**Computed net spin moment per atom, degree of spin polarisation near the Fermi level and Fermi velocity of selected crystals that contain iridium**

Listed are 6 crystals that contain iridium together with their net spin moment per atom, degree of spin polarisation near the Fermi level and Fermi velocity. The values were calculated in CP2K 2026.2 with PBE. All structures used here were previously relaxed with PBEsol. The column giving the mean atomic mass follows from the formula and therefore carries no computational uncertainty.

```
crystal   structure  net moment per atom (μB)  degree of spin polarisation (%)  mean atomic mass (u)  mean Fermi velocity (×10⁵ m/s)
NbCoNiIr       Pmmm                       0.2                             52.6                100.69                             3.2
MnAl2Ir      P4/mmm                       0.4                             70.5                 75.28                             4.2
AlCoNiIr       Pmmm                       0.4                             37.4                 84.21                             2.5
MnGa2Ir      P4/mmm                       0.6                             13.5                 96.65                             5.7
Co2PtIr        C2/m                       1.1                             35.0                126.29                             3.2
Co2NiIr       P-6m2                       1.2                             31.4                 92.19                             2.9
```

At the upper end of the net spin moment per atom values stands Co2NiIr, with 1.2 μB. At the lower end stands NbCoNiIr, with 0.2 μB. Taken as a whole, the data suggest that a larger net spin moment per atom is usually accompanied by a lower degree of spin polarisation near the Fermi level. MnAl2Ir and NbCoNiIr illustrate that the relation is not strict: MnAl2Ir has the larger net spin moment per atom of the two (0.4 μB against 0.2 μB), yet the higher degree of spin polarisation near the Fermi level (70.5 % against 52.6 %).